# Calculated density, elastic constant C13, Debye temperature and Young's modulus of crystals of three elements

The table below gives the density, elastic constant C13, Debye temperature and Young's modulus of 7 crystals of three elements, calculated with PBEsol in VASP 6.6.1.

```
crystal   structure  density (g/cm³)  C13 (GPa)  elastic Debye temperature (K)  Young's modulus (GPa)
NbVC2        P4/mmm            6.963      125.4                          853.1                  529.4
TiSnC2        P-4m2            5.483      117.3                          427.2                  142.3
BaZrO3       I4/mcm            6.246       94.6                          479.2                  201.4
Al4CuMo      I4/mmm            4.259       59.0                          521.7                  176.5
ZnCd3S4       P-4m2            4.727       58.0                          242.8                   55.1
NaReO4       I4_1/a            5.424       21.8                          217.8                   35.0
CaAl2Se4        I-4            3.844       20.9                          227.5                   39.7
```

Crystals with a higher density tend, on the whole, to have a higher elastic constant C13 as well. An exception can be seen in NaReO4, whose density (5.424 g/cm³) is higher than that of Al4CuMo (4.259 g/cm³), while its elastic constant C13 (21.8 GPa) is lower than that of Al4CuMo (59.0 GPa). TiSnC2 and NaReO4 have nearly the same density (5.483 g/cm³ and 5.424 g/cm³) but clearly different values of elastic constant C13 (117.3 GPa and 21.8 GPa).